### Computed values of band gap, minimum optical phonon frequency and bulk modulus, crystals of three elements

Here you find 6 crystals of three elements, each with its band gap, minimum optical phonon frequency and bulk modulus. These numbers come from LDA calculations run in CP2K.

| crystal | structure | band gap (eV) | min. optical phonon at Γ (cm⁻¹) | bulk modulus (GPa) |
|---|---|---|---|---|
| Sc2Ge2Se5 | P-3m1 | 0.67 | 43.6 | 45.48 |
| InAgSb2 | P-6m2 | 0.00 | 38.1 | 65.41 |
| SiGe4Sn5 | Cm | 0.00 | 44.1 | 57.44 |
| Al2InSb3 | I-4m2 | 0.93 | 47.2 | 53.12 |
| CsHgSb | P6_3/mmc | 0.00 | 24.9 | 27.37 |
| PbTiO3 | P4mm | 1.52 | 79.7 | 106.66 |

In most cases, the crystal with the larger band gap also has the higher minimum optical phonon frequency. An exception: Sc2Ge2Se5 has a band gap of 0.67 eV and SiGe4Sn5 one of 0.00 eV, so the band gap of Sc2Ge2Se5 is larger. Even so, the minimum optical phonon frequency of Sc2Ge2Se5 (43.6 cm⁻¹) is lower than that of SiGe4Sn5 (44.1 cm⁻¹).